**Calculated lattice parameter c, Young's modulus and elastic constant C44 of crystals of space group P6_222**

Using UPET at the PET-MAD-S 1.6 level, the lattice parameter c, Young's modulus and elastic constant C44 were worked out for 6 crystals of space group P6_222, as the table shows.

```
crystal   c (Å)  Young's modulus (GPa)  C44 (GPa)
TaGe2    6.7391                  270.3     112.94
MoPb2    7.5835                  123.6      48.82
NbPb2    7.6809                  122.2      43.11
MoSi2    6.5752                  321.1     139.92
NbSi2    6.5786                  337.8     145.98
NbGe2    6.7738                  271.3     118.67
```

Among these crystals, NbSi2 had the highest elastic constant C44, at 145.98 GPa, and NbPb2 the lowest, at 43.11 GPa. Sorting the crystals by elastic constant C44 gave exactly the same order as sorting them by Young's modulus, without exception.